This table summarises the minimum optical phonon frequency, volume per atom and maximum zone-centre phonon frequency without LO shift of 16 crystals that contain copper. Each value comes from a PBEsol calculation run in the unnamed plane-wave code.

```
crystal        structure  min. optical phonon at Γ (cm⁻¹)  volume per atom (Å³)  max. phonon at Γ, no LO shift (cm⁻¹)
AlCoCu              I4mm                            210.4                 11.52                                328.66
CoCu2Mo             P4mm                            144.5                 12.04                                276.66
CuAgRhRu           F-43m                            133.5                 13.86                                239.67
Cu3Sn               Pmmn                             91.3                 13.83                                224.23
CuAg2Sn            I-4m2                             89.7                 16.82                                166.94
AlGaCu2S4            I-4                             82.4                 18.16                                431.30
Al5CuSe8           F-43m                             81.7                 20.66                                387.35
TiCu2Mo            P-6m2                             77.4                 13.66                                253.50
GaCuO2            Pna2_1                             60.3                 11.66                                677.80
AlCuAg2             P3m1                             60.2                 15.08                                302.80
Cu3Ag3Sn2          P-6m2                             57.6                 16.14                                193.01
CuPd2Sn3            R-3c                             53.4                 19.33                                229.35
InCuAu2            P-6m2                             45.2                 17.03                                206.15
CaCu2Sb2           P-3m1                             29.8                 22.20                                208.05
Cu2HgSiTeSeS2         Cm                             26.0                 21.60                                444.94
Cu2IF               P3m1                           -112.2                 18.49                                371.07
```

Sorting the table by volume per atom shows the minimum optical phonon frequency generally decreasing, with some exceptions. For CuAgRhRu and GaCuO2 the pattern is reversed: CuAgRhRu has the larger volume per atom (13.86 Å³ vs 11.66 Å³) but the higher minimum optical phonon frequency (133.5 cm⁻¹ vs 60.3 cm⁻¹). A second departure from the trend is found for AlGaCu2S4 and AlCuAg2. Although the volume per atom of AlGaCu2S4 is larger (18.16 Å³ compared with 15.08 Å³), its minimum optical phonon frequency is higher, at 82.4 cm⁻¹ against 60.2 cm⁻¹ for AlCuAg2. The minimum optical phonon frequency ranges from -112.2 cm⁻¹ for Cu2IF to 210.4 cm⁻¹ for AlCoCu. Although the volume per atom of AlGaCu2S4 (18.16 Å³) is close to that of Cu2IF (18.49 Å³), their minimum optical phonon frequency differs markedly: 82.4 cm⁻¹ against -112.2 cm⁻¹. Should any phonon frequency in the table be negative, it is to be read as imaginary, and the structure is then not stable in this form.